## Computed densities of states near the Fermi level of crystals that contain tantalum

For 14 crystals that contain tantalum, the table reports the densities of states near the Fermi level. These are calculated values: FLEUR MaX-R8.1 was used with WC throughout. Structural relaxation was done beforehand with LDA, and the values here were calculated on those structures. The mean atomic mass needs no calculation. It is given by the formula of each crystal.

```
crystal            mean atomic mass (u)  DOS within 0.2 eV of the Fermi level (states/eV per atom)
Hf4Ta3 (Imm2)                       180                                                      1.293
TaMnAlPt (F-43m)                    114                                                      0.788
TaCrWC (P-3m1)                      107                                                      0.796
Ta4AlGeC2 (P-6m2)                   106                                                      0.346
HfTa3Si4 (Pmm2)                     104                                                      0.409
Ta2W3C2N3 (Pm)                       98                                                      0.192
TaWMoP3 (P3m1)                       92                                                      0.442
TaNbWP3 (P3m1)                       92                                                      0.352
TaNbN2 (P3m1)                        75                                                      0.248
HfTiTaN3 (P3m1)                      75                                                      0.366
TaNbC2 (P-6m2)                       74                                                      0.432
TaVCrC (P-3m1)                       74                                                      0.728
TiTaCrC (P-3m1)                      73                                                      0.926
TiTaN2 (P-6m2)                       64                                                      0.428
```

The density of states near the Fermi level does not follow the mean atomic mass in any clear way here. The highest density of states near the Fermi level in the table belongs to Hf4Ta3, at 1.293 states/eV per atom. The lowest belongs to Ta2W3C2N3, at 0.192 states/eV per atom. The mean density of states near the Fermi level is 0.308 states/eV per atom for the 4 crystals that contain nitrogen and 0.651 states/eV per atom for all the others.